The values of outward shift of the neighbours, maximum shift of a host atom and defect formation energy in this table are calculated, not measured. They come from PBEsol runs in Quantum ESPRESSO for 16 titanium vacancies in crystals that contain titanium.

```
crystal     crystal structure                                              defect  mean outward shift of neighbours (Å)  max. shift of a host atom (Å)  defect formation energy (eV)
BaTi2PbO6                P4mm                        Ti vacancy, cell of 29 atoms                                 0.244                           1.31                         12.59
TiZnO3                    R-3                        Ti vacancy, cell of 39 atoms                                 0.229                           0.31                         14.35
HfTi3O8                  Immm          Ti vacancy (site 1 of 2), cell of 35 atoms                                 0.180                           0.30                         15.42
Li2TiO3                  Immm                        Ti vacancy, cell of 29 atoms                                 0.182                           0.29                         14.78
Ti3NbO8                  Cmmm          Ti vacancy (site 2 of 2), cell of 23 atoms                                 0.138                           0.18                          9.41
Ti3WO8                   Cmmm          Ti vacancy (site 1 of 2), cell of 23 atoms                                 0.124                           0.16                          4.13
Ti3Al8Mo                 Imm2          Ti vacancy (site 1 of 3), cell of 23 atoms                                -0.019                           0.15                          2.00
BaSr2Ti3O9              P-3m1          Ti vacancy (site 1 of 2), cell of 29 atoms                                 0.133                           0.14                         15.28
HfTi2                   P-3m1        Ti vacancy (next to 12 Ti), cell of 23 atoms                                -0.037                           0.14                          2.17
Hf2Ti2NbN5                 Cm          Ti vacancy (site 2 of 2), cell of 29 atoms                                 0.089                           0.13                          2.88
Ti4CN3                 P4/mmm  Ti vacancy (next to 4 C and 2 N), cell of 31 atoms                                 0.043                           0.11                          6.16
Zr2HfTiN4                 R3m                        Ti vacancy, cell of 31 atoms                                 0.098                           0.10                          3.53
HfTi2CN2                P-3m1                        Ti vacancy, cell of 23 atoms                                 0.076                           0.10                          5.38
TiNbAlC                 P-3m1                        Ti vacancy, cell of 31 atoms                                 0.079                           0.08                          6.04
HfTi3N4                  R-3m          Ti vacancy (site 1 of 2), cell of 31 atoms                                 0.072                           0.08                          3.99
Ti2AlN               P6_3/mmc                        Ti vacancy, cell of 31 atoms                                 0.066                           0.08                          3.89
```

Where the maximum shift of a host atom is larger, the outward shift of the neighbours is mostly larger too. Compare the Ti vacancy in HfTi2 with the Ti vacancy in TiNbAlC. The maximum shift of a host atom of the Ti vacancy in HfTi2 is larger, at 0.14 Å versus 0.08 Å. Its outward shift of the neighbours, at -0.037 Å versus 0.079 Å, is smaller all the same. Averaged over the 7 crystals that contain oxygen, the maximum shift of a host atom is 0.38 Å. Averaged over all others, it is 0.11 Å.

The defects are neutral. Their energies are for atoms exchanged with the pure elements.